Computed density, heat capacity at 300 K, Young's modulus and bulk modulus of crystals of two elements

We calculate the density, heat capacity at 300 K, Young's modulus and bulk modulus of 14 crystals of two elements with PET-OMAD-S, using UPET 0.3.1, and collect the results below.

```
crystal    structure  density (g/cm³)  isobaric heat capacity at 300 K (J/(K·mol of atoms))  Young's modulus (GPa)  bulk modulus (GPa)
VN           WC type            6.475                                                    17                    605                 310
V2C        CdI2 type            5.970                                                    18                    235                 218
ZnRh       CsCl type           10.656                                                    24                    214                 190
ScNi2    cubic Laves            6.823                                                    24                    181                 146
PdSi            Pnma            7.688                                                    23                    161                 158
SiGe            Pmma            3.938                                                    22                    113                  76
TiAl        I4_1/amd            3.878                                                    23                    113                 105
V3W            Fm-3m           10.265                                                    23                     88                 196
LaIn3     Cu3Au type            7.724                                                    25                     71                  58
InAg3     Cu3Au type           10.251                                                    25                     59                  94
Mg2Ge           Pnma            3.386                                                    24                     57                  51
Sr2Ge           Pnma            4.247                                                    25                     50                  28
PdGe2       fluorite            7.829                                                    25                     20                 107
NaLi5          P-62m            0.696                                                    24                     10                  12
```

In general, where the Young's modulus is higher, the bulk modulus is higher too. One exception is LaIn3 compared with PdGe2. Its Young's modulus is higher (71 GPa against 20 GPa), while its bulk modulus is lower (58 GPa against 107 GPa).

ScNi2 also breaks the pattern. It has the higher Young's modulus (181 GPa against 88 GPa for V3W), yet its bulk modulus is lower (146 GPa against 196 GPa). The Young's modulus ranges from 10 GPa for NaLi5 up to 605 GPa for VN. The mean Young's modulus is 309 GPa over the 3 crystals that contain vanadium and 95 GPa over the others.